## The elastic constant C11 and formation energy of crystals of space group P-3m1

In the following table I have gathered the elastic constant C11 and formation energy of 11 crystals of space group P-3m1, which were obtained from PBE+D3(BJ) calculations carried out in VASP. The mean atomic mass in the table is not a result of the calculations, since it follows directly from the chemical formula.

| crystal | mean atomic mass (u) | C11 (GPa) | formation energy (eV/atom) |
|---|---|---|---|
| HfTiTe4 | 122.8 | 81 | -0.749 |
| ZrTiS4 | 44.6 | 140 | -1.505 |
| Mo2Se3S | 76.8 | 196 | -0.753 |
| Hf2TeSe3 | 120.2 | 101 | -1.201 |
| Sn3PbI8 | 131.5 | 28 | -0.852 |
| HfSnS4 | 70.9 | 137 | -1.112 |
| HfSnSe4 | 102.2 | 113 | -0.847 |
| GaInSe2 | 85.6 | 74 | -0.491 |
| WSnS4 | 71.8 | 192 | -0.482 |
| In2Se2S | 83.9 | 89 | -0.517 |
| BiTe | 168.3 | 78 | -0.198 |

Crystals with a higher elastic constant C11 tend to have a lower mean atomic mass, although this is a general tendency and not a strict rule. One exception can be seen when comparing HfTiTe4 with GaInSe2. Although HfTiTe4 has the higher elastic constant C11 (81 GPa against 74 GPa), its mean atomic mass of 122.8 u is higher than that of GaInSe2, which is 85.6 u. The mean elastic constant C11 of the other crystals is 79 GPa, while the 5 that contain sulfur reach a mean of 151 GPa. The elastic constant C11 ranges from 28 GPa for Sn3PbI8, which has the lowest elastic constant C11, up to 196 GPa for Mo2Se3S, which has the highest elastic constant C11.